Let me start with what is in the table: 7 point defects in crystals that contain caesium and their maximum shift of a host atom, density of states near the Fermi level and defect formation energy, each value from an unnamed-code calculation with PBEsol.

```
crystal     crystal structure                                                                   defect  max. shift of a host atom (Å)  DOS within 0.4 eV of the Fermi level (states/eV per atom)  defect formation energy (eV)
CsCd4As3                 R-3m                                             Cs vacancy, cell of 31 atoms                           0.04                                                        0.2                         2.076
CsAgF3                 I4/mcm                                             Cs vacancy, cell of 29 atoms                           0.11                                                        0.2                         4.934
CsOs2O6                 Fd-3m                                             Cs vacancy, cell of 35 atoms                           0.16                                                        0.6                         3.595
CsMn2P2                I4/mmm                                             Mn vacancy, cell of 24 atoms                           0.19                                                        0.6                         1.722
Cs2HgGeCl6               Amm2                     Cl vacancy (next to 1 Ge and 1 Hg), cell of 29 atoms                           0.31                                                        0.1                         1.599
CsO2                   I4/mmm  C interstitial, −2% biaxial strain in the (001) plane, cell of 25 atoms                           1.99                                                        0.8                        -4.430
CsSrGa4H4                P2/m                                         C interstitial, cell of 41 atoms                           2.68                                                        0.1                         1.997
```

Most of the time, the crystal with the larger maximum shift of a host atom is the one with the lower defect formation energy. Take the C interstitial in CsSrGa4H4 and the Cl vacancy in Cs2HgGeCl6, though. The maximum shift of a host atom of the C interstitial in CsSrGa4H4 is larger, 2.68 Å to 0.31 Å, but its defect formation energy, at 1.997 eV, is higher than the 1.599 eV of the Cl vacancy in Cs2HgGeCl6. Nothing in the table has a defect formation energy above that of the Cs vacancy in CsAgF3, 4.934 eV, or below that of the C interstitial in CsO2, -4.430 eV.

The defects are neutral, and their energies are for atoms exchanged with the pure elements.